Computed values for crystals that contain silicon: band gap, volume per atom and density

The band gap, volume per atom and density of 8 crystals that contain silicon are shown below. They were computed with the unnamed code at the r2SCAN level. The mean atomic mass was not computed in the calculations. It is derived from the formula.

```
crystal,structure,mean atomic mass (u),band gap (eV),volume per atom (Å³),density (g/cm³)
SiC3,P-4m2,16.0,1.67,8.0,3.33
SiO2,P3_221,20.0,6.60,12.6,2.64
SiO2,P6_322,20.0,6.21,15.9,2.10
NiSi,P4/nmm,43.4,0.00,11.3,6.36
CoSi,P2_13,43.5,0.00,10.5,6.86
Si2Sn,cubic Laves,58.3,0.00,18.5,5.24
SiGe5,P3m1,65.2,0.64,22.3,4.86
Ta3Si,Fm-3m,142.7,0.00,16.6,14.31
```

Most crystals with a higher density show a smaller band gap. SiO2 (P3_221) goes against this tendency when set beside SiO2 (P6_322). Its density is higher (2.64 g/cm³ against 2.10 g/cm³). Its band gap is larger (6.60 eV against 6.21 eV).